Computed outward shift of the neighbours, defect formation energy and maximum shift of a host atom for a set of palladium vacancies in crystals that contain palladium

The table below lists the outward shift of the neighbours, defect formation energy and maximum shift of a host atom of 8 palladium vacancies in crystals that contain palladium. All values were calculated with r2SCAN in the unnamed code.

```
crystal     crystal structure                                                      defect  mean outward shift of neighbours (Å)  defect formation energy (eV)  max. shift of a host atom (Å)
PdSe2                    Pa-3                                Pd vacancy, cell of 23 atoms                                  0.05                           0.7                          0.065
PdPt2                  I4/mmm                                Pd vacancy, cell of 26 atoms                                 -0.05                           1.1                          0.066
Pd                        fcc                                Pd vacancy, cell of 26 atoms                                 -0.05                           1.3                          0.046
Cu4Pd                    I4/m                                Pd vacancy, cell of 29 atoms                                 -0.06                           1.5                          0.079
NbCuPd6                P4/mmm        Pd vacancy (next to 4 Nb and 8 Pd), cell of 31 atoms                                 -0.06                           1.7                          0.072
ThPd3                P6_3/mmc                  Pd vacancy (site 1 of 2), cell of 31 atoms                                 -0.02                           1.9                          0.135
NiPd2PtSi4                 Pm  Pd vacancy (next to 2 Pd, 2 Pt and 6 Si), cell of 31 atoms                                 -0.08                           2.2                          0.260
TiPd5Si                P4/mmm                 Pd vacancy (11-fold site), cell of 27 atoms                                 -0.04                           2.2                          0.085
```

Of all crystals in the table, the Pd vacancy in NiPd2PtSi4 has the largest maximum shift of a host atom, 0.260 Å, while the Pd vacancy in Pd has the smallest maximum shift of a host atom, 0.046 Å. A higher defect formation energy mostly goes with a larger maximum shift of a host atom in this table, but not in every case. The trend does not hold everywhere. Compared with the Pd vacancy in PdSe2, the Pd vacancy in Pd has a higher defect formation energy (1.3 eV against 0.7 eV), but its maximum shift of a host atom is smaller (0.046 Å against 0.065 Å).